# Films with (10-10) faces: work function and density of states near the Fermi level

We have now calculated the work function and density of states near the Fermi level for 6 films with (10-10) faces, using PBEsol in Quantum ESPRESSO, and the results are collected in the table. The crystal structures were relaxed beforehand with PBE.

| crystal | crystal structure | film | work function (eV) | DOS within 0.2 eV of the Fermi level (states/eV per atom) |
|---|---|---|---|---|
| WN(10-10) | – | 8 Å, W at the surface | 4.5 | 0.5 |
| Sc(10-10) | hcp | 8.6 Å | 3.6 | 2.0 |
| Nb4W2C3(10-10) | – | 8 Å, W at the surface | 4.1 | 0.7 |
| Cr3Ge3Te4S2(10-10) | – | 11 Å, S at the surface | 4.7 | 0.4 |
| Ti(10-10) | – | 14 Å, Ti at the surface | 3.6 | 1.2 |
| TiMoN2(10-10) | P-3m1 | 9.9 Å | 4.3 | 0.4 |

Where the density of states near the Fermi level is higher, the work function is usually smaller. The trend does not hold for WN(10-10) compared with TiMoN2(10-10). With 0.5 states/eV per atom against 0.4 states/eV per atom, WN(10-10) has the higher density of states near the Fermi level, but its work function of 4.5 eV is larger than that of TiMoN2(10-10), which is 4.3 eV.